For 12 point defects in crystals that contain titanium, we calculated maximum atomic spin moment and gap between filled and empty levels with HSE06 in VASP 6.6.1. The results are in the table. The structures were relaxed beforehand with PBEsol.

| crystal | crystal structure | defect | max. spin moment of an atom (μB) | gap between filled and empty levels (eV) |
|---|---|---|---|---|
| BaTiO3 | Pm | O vacancy (next to 2 Ti), cell of 29 atoms | 0.29 | 0.000 |
| TiP2S6 | Fdd2 | P-on-S antisite (site 2 of 3), cell of 36 atoms | 0.33 | 1.561 |
| TiSiO4 | C2 | Ta-doped, cell of 36 atoms | 0.33 | 0.311 |
| TiO2 | I4_1/amd | K-doped, cell of 30 atoms | 0.71 | 0.259 |
| TiGeO3 | – | 25% Sb, sheet | 0.43 | 0.996 |
| SrTi2PbO6 | P4mm | 16.7% Cl | 0.84 | 1.573 |
| TiSiC2 | P3m1 | P-doped, cell of 48 atoms | 0.24 | 0.035 |
| Zr2HfTiO8 | C222 | 25% V | 0.98 | 3.146 |
| KLaTi2O6 | P4/mmm | 16.7% N | 0.61 | 0.000 |
| HfTiO4 | P2_12_12 | Ti vacancy, cell of 23 atoms | 0.70 | 0.472 |
| HfTi3O8 | Cmmm | 12.5% N | 0.55 | 1.882 |
| SrTiO3 | cubic perovskite | Gd-doped, cell of 40 atoms | 6.85 | 0.000 |

Of all crystals here, Gd-doped SrTiO3 has the largest maximum atomic spin moment (6.85 μB) and P-doped TiSiC2 the smallest maximum atomic spin moment (0.24 μB). Sorted by gap between filled and empty levels, the crystals show no clear pattern in maximum atomic spin moment.